This table covers 7 crystals of two elements. Listed are density and volume per atom, calculated at the WC level with ABINIT. The mean atomic mass column is derived from the formula and was not calculated.

| crystal | density (g/cm³) | mean atomic mass (u) | volume per atom (Å³) |
|---|---|---|---|
| SiC (wurtzite) | 3.23 | 20 | 10.32 |
| TiSi2 (P6/mmm) | 4.16 | 35 | 13.83 |
| MoS2 (P-3m1) | 5.06 | 53 | 17.50 |
| TiTe2 (CdI2 type) | 6.55 | 101 | 25.61 |
| InTe (rock salt) | 6.89 | 121 | 29.22 |
| ZrRu (CsCl type) | 9.41 | 96 | 16.97 |
| PtTe (WC type) | 12.18 | 161 | 21.99 |

The highest density in the table belongs to PtTe at 12.18 g/cm³, the lowest to SiC at 3.23 g/cm³. In most pairs of crystals, the one with the higher mean atomic mass also has the higher density. An exception: TiTe2 has a mean atomic mass of 101 u against 96 u for ZrRu, so the higher value, but a density of 6.55 g/cm³ against 9.41 g/cm³, which is lower. The lower density of TiTe2 comes from looser packing, not from lighter atoms. Its volume per atom is 25.61 Å³, compared with 16.97 Å³ for ZrRu, while its atoms are the heavier ones. Averaged over the 3 crystals that contain tellurium, density is 8.54 g/cm³. Over the other crystals it is 5.46 g/cm³.